# Computed mean nearest-neighbour distance and maximum zone-centre phonon frequency without LO shift of crystals of three elements

We calculated mean nearest-neighbour distance and maximum zone-centre phonon frequency without LO shift for 12 crystals of three elements. The method was SevenNet-0. The program was SevenNet 0.13.0. The results are listed below.

| crystal | structure | mean nearest-neighbour distance (Å) | max. phonon at Γ, no LO shift (cm⁻¹) |
|---|---|---|---|
| Sb4S5O5 | P-1 | 2.173 | 901.20 |
| Ta3RuO8 | R-3 | 2.031 | 612.04 |
| ScIn3N4 | P3m1 | 2.149 | 564.74 |
| Rb2PbO3 | Cmcm | 2.360 | 548.29 |
| VIrO3 | R3c | 2.020 | 542.77 |
| TiSnF6 | Fm-3m | 1.963 | 534.02 |
| Al3GaS6 | Cm | 2.308 | 433.90 |
| W2MoSi6 | Immm | 2.611 | 347.73 |
| NiPtSi | I-4m2 | 2.403 | 332.96 |
| Mg3SnO4 | Pm-3m | 2.291 | 271.10 |
| MnWSn | P6_3/mmc | 2.696 | 240.69 |
| Nb6GaPt | Pm-3 | 2.673 | 185.39 |

The mean nearest-neighbour distance ranges from 1.963 Å for TiSnF6 to 2.696 Å for MnWSn. The maximum zone-centre phonon frequencies without LO shift mostly run against the mean nearest-neighbour distances. A crystal with a larger mean nearest-neighbour distance usually has a lower maximum zone-centre phonon frequency without LO shift.

Sb4S5O5 and TiSnF6 are one exception to this. The mean nearest-neighbour distance of Sb4S5O5 is larger (2.173 Å against 1.963 Å). Its maximum zone-centre phonon frequency without LO shift is higher (901.20 cm⁻¹ against 534.02 cm⁻¹). Sb4S5O5 and ScIn3N4 are close in mean nearest-neighbour distance (2.173 Å and 2.149 Å). They are far apart in maximum zone-centre phonon frequency without LO shift (901.20 cm⁻¹ and 564.74 cm⁻¹).